The table below lists the density, volume per atom and formation energy of 11 crystals that contain sulfur, which we calculate with PET-MAD-S 1.6+D3(BJ) in UPET 0.3.1.

| crystal | density (g/cm³) | volume per atom (Å³) | formation energy (eV/atom) |
|---|---|---|---|
| SiS2 (Ibam) | 2.071 | 24.643 | -0.83 |
| Mg3CdS4 (Cm) | 2.831 | 22.992 | -1.51 |
| SiSeS (Ima2) | 2.918 | 26.386 | -0.66 |
| GeSnS4 (I-4) | 3.503 | 25.248 | -0.50 |
| TiSnS4 (P3m1) | 3.838 | 21.256 | -1.07 |
| MgZn2CdS4 (Pm) | 3.854 | 21.313 | -1.16 |
| Cd3SeS2 (R3) | 5.109 | 26.022 | -0.82 |
| HfPtS4 (P2/m) | 6.764 | 20.534 | -1.12 |
| Bi3SbTe3SeS2 (Cm) | 6.903 | 30.659 | -0.31 |
| Bi3SbTe3Se2S (Cm) | 7.095 | 30.929 | -0.30 |
| WSeS (P-6m2) | 8.475 | 19.258 | -0.81 |

For volume per atom, the values run between 19.258 Å³ for WSeS and 30.929 Å³ for Bi3SbTe3Se2S. Crystals with a higher formation energy mostly have a larger volume per atom as well. The tendency does not hold for WSeS and Mg3CdS4. With -0.81 eV/atom against -1.51 eV/atom, WSeS has the higher formation energy, yet its volume per atom (19.258 Å³) is smaller than that of Mg3CdS4 (22.992 Å³). The 5 crystals that contain selenium have a mean volume per atom of 26.651 Å³, the others one of 22.664 Å³.